Results: degree of spin polarisation near the Fermi level and net spin moment per atom of crystals that contain titanium

This section reports the degree of spin polarisation near the Fermi level and net spin moment per atom of 9 crystals that contain titanium. The values were calculated with VASP, using r2SCAN+rVV10. Prior to these calculations, the structures had been relaxed using PBE+D3(BJ). The mean atomic mass listed for each crystal is fixed by its formula rather than computed.

```
crystal            degree of spin polarisation (%)  mean atomic mass (u)  net moment per atom (μB)
LiTi3O6 (P-3m1)                              82.43                  24.7                     0.099
TiN (I4/mmm)                                 16.80                  30.9                     0.154
TiPS3 (R-3)                                  38.42                  35.0                     0.197
TiVS4 (P-3m1)                                42.72                  37.8                     0.160
ZrTiBr3Cl3 (P31m)                            79.15                  60.6                     0.042
TiMoTeS3 (P3m1)                              62.48                  61.3                     0.116
TiBr3 (R-3)                                 100.00                  71.9                     0.250
TiMoTe2S2 (P-6m2)                            40.31                  77.2                     0.038
TiReSe4 (P-6m2)                              66.44                  91.7                     0.136
```

No clear relation between mean atomic mass and degree of spin polarisation near the Fermi level is apparent in this table. The lowest degree of spin polarisation near the Fermi level was calculated for TiN, 16.80 %, whereas TiBr3 reaches the highest degree of spin polarisation near the Fermi level in the set, 100.00 %.